A table of Debye temperature and elastic constant C12 for crystals of space group I4/mcm

Here we look at 6 crystals of space group I4/mcm. For each one, the table gives the Debye temperature and elastic constant C12 as calculated with EAM using LAMMPS.

| crystal | elastic Debye temperature (K) | C12 (GPa) |
|---|---|---|
| Ta2Pt | 238.4 | 195 |
| Ta2Co | 243.9 | 179 |
| Ta2Ni | 246.4 | 182 |
| Al2Cu | 481.5 | 92 |
| CoMo2 | 494.5 | 193 |
| NiMo2 | 496.0 | 187 |

The highest Debye temperature belongs to NiMo2, at 496.0 K. At the other end sits Ta2Pt, whose Debye temperature of 238.4 K is the lowest in the table. A first guess might be that Debye temperature and elastic constant C12 go together, but in this table they show no clear relation.